What follows are 7 lanthanum-doped crystals that contain yttrium with their distance to the site's neighbours, change in volume per atom and density of states near the Fermi level. Every value comes from our own PBEsol calculations in the unnamed plane-wave code.

| crystal | crystal structure | defect | mean distance to neighbours (Å) | change in volume (%) | DOS within 0.4 eV of the Fermi level (states/eV per atom) |
|---|---|---|---|---|---|
| YB4 | P4/mbm | La-doped, cell of 40 atoms | 2.834 | 1.291 | 0.120 |
| YP | rock salt | La-doped, cell of 32 atoms | 2.872 | 1.359 | 0.120 |
| YNi | Pnma | La-doped, cell of 32 atoms | 2.900 | 0.627 | 0.742 |
| Th3Y | Cu3Au type | La-doped, cell of 32 atoms | 3.543 | 0.287 | 1.577 |
| Y5Si3 | P6_3/mcm | La-doped, cell of 32 atoms | 3.120 | 1.057 | 0.692 |
| YSi2 | I4_1/amd | La-doped, cell of 30 atoms | 3.106 | 1.205 | 0.446 |
| YC2 | I4/mmm | La-doped, cell of 24 atoms | 2.692 | 2.816 | 0.265 |

If you sort by density of states near the Fermi level, you will see the change in volume per atom fall as the density of states near the Fermi level rises for most of the crystals, though not for every one. For La-doped YC2 and La-doped YB4 the rule breaks down. The density of states near the Fermi level is 0.265 states/eV per atom for La-doped YC2 and 0.120 states/eV per atom for La-doped YB4, while the change in volume per atom is 2.816 % for La-doped YC2 and 1.291 % for La-doped YB4, so the change in volume per atom of La-doped YC2 is larger.